We calculated the band gap and effective hole mass of 8 crystals that contain bromine with LDA, using CP2K. The results are shown in the table below. The atomic positions and cell shapes come from an earlier relaxation with PBEsol. The mean atomic mass is given for reference. It follows from the formula and is not something the calculations produce.

```
crystal,mean atomic mass (u),band gap (eV),hole mass (mₑ)
CsGeBr3 (R3m),89.05,0.57,0.061
Cs2Sn2Br3Cl3 (P4mm),84.93,0.74,0.148
Zn4Cd2Hg2P4Br3Cl (Fmm2),80.41,1.18,0.623
Zn4Cd2Hg2P4BrCl3 (Fmm2),74.85,1.18,0.528
Cu2BrCl (Pmc2_1),60.61,0.41,0.489
CdHBrO (P6_3mc),52.33,1.37,1.030
K2BrClO6 (R3m),28.95,4.20,2.169
CaH12Br2O6 (P321),14.67,4.35,1.286
```

The crystal with the largest effective hole mass is K2BrClO6 (2.169 mₑ), and the one with the smallest effective hole mass is CsGeBr3 (0.061 mₑ). As a rule, crystals with a larger effective hole mass also have a larger band gap, though the rule does not hold in every case. One exception is given by Cu2BrCl and CsGeBr3, with values of effective hole mass of 0.489 mₑ and 0.061 mₑ and values of band gap of 0.41 eV and 0.57 eV. Here the crystal with the larger effective hole mass, Cu2BrCl, has the smaller band gap.